**Computed maximum atomic spin moment and maximum gap near the Fermi level for point defects in crystals that contain oxygen**

Below are maximum atomic spin moment and maximum gap near the Fermi level of 9 point defects in crystals that contain oxygen, calculated with optB86b-vdW using VASP 6.6.1. Geometries come from an earlier relaxation with PBE.

| crystal | crystal structure | defect | max. spin moment of an atom (μB) | max. gap near the Fermi level (eV) |
|---|---|---|---|---|
| YTaO4 | P2/c | Ta vacancy, cell of 23 atoms | 0.899 | 3.1 |
| ZrO2 | Ccce | Nb-doped, +1.5% biaxial strain in the (110) plane, cell of 24 atoms | 0.801 | 3.1 |
| BaPbS2O8 | Pmc2_1 | S vacancy (site 2 of 2), cell of 23 atoms | 0.778 | 1.9 |
| SiGeO4 | Cc | Ge vacancy (site 1 of 2), cell of 23 atoms | 0.778 | 2.5 |
| AlGa3O6 | Cm | Ga vacancy (site 2 of 3), cell of 39 atoms | 0.616 | 2.1 |
| MgZnO2 | R-3m | N-doped, cell of 28 atoms | 0.335 | 2.0 |
| HfO2 | P2_1/c | P-doped, cell of 24 atoms | 0.308 | 1.7 |
| LaYAl2O6 | R32 | La vacancy, cell of 39 atoms | 0.284 | 4.6 |
| ScB3O6 | C2 | Pb-doped, cell of 40 atoms | 0.252 | 3.1 |

The largest maximum gap near the Fermi level belongs to the La vacancy in LaYAl2O6 (4.6 eV) and the smallest to P-doped HfO2 (1.7 eV). Sorting by the maximum atomic spin moment does not sort the maximum gap near the Fermi level in any clear way.